Calculated band gaps of crystals of space group Imm2 that contain sulfur

Listed below are 15 crystals of space group Imm2 that contain sulfur with their band gaps, calculated in VASP 6.6.1 at the r2SCAN level. The crystal structures were relaxed beforehand with PBEsol. The mean atomic mass follows from the chemical formula and is not a result of the calculations.

```
crystal      band gap (eV)  mean atomic mass (u)
MgHg2Te2S             0.30                118.79
TaReTe2S2             0.00                114.41
Cd2HgSe2S             0.58                102.57
Cd3Pb2SeS4            1.20                 95.88
Cd5TeSe2S2            0.81                 91.17
Hf2SeS3               0.56                 88.69
TaNbCS                0.00                 79.48
Cd5SeS4               1.39                 76.93
ZnCd4Se2S3            1.27                 76.91
Sn2SeS3               0.94                 68.76
Cu2GeSe2S             0.00                 64.95
Mg3Zn4Se4S3           2.51                 53.32
Mg3TeSeS              2.55                 51.92
Ti2SeS                0.00                 51.69
TiNiS2                0.00                 42.67
```

The mean atomic mass of Mg3TeSeS, 51.92 u, is close to that of Ti2SeS, 51.69 u. Their band gaps differ clearly: 2.55 eV against 0.00 eV. Ordering the crystals by mean atomic mass gives no recognisable order in the band gap. The mean band gap is 1.79 eV among the 3 crystals that contain magnesium and 0.56 eV among the others.

Whether each of these crystals can be made is not settled by such calculations, and some of them exist only on paper.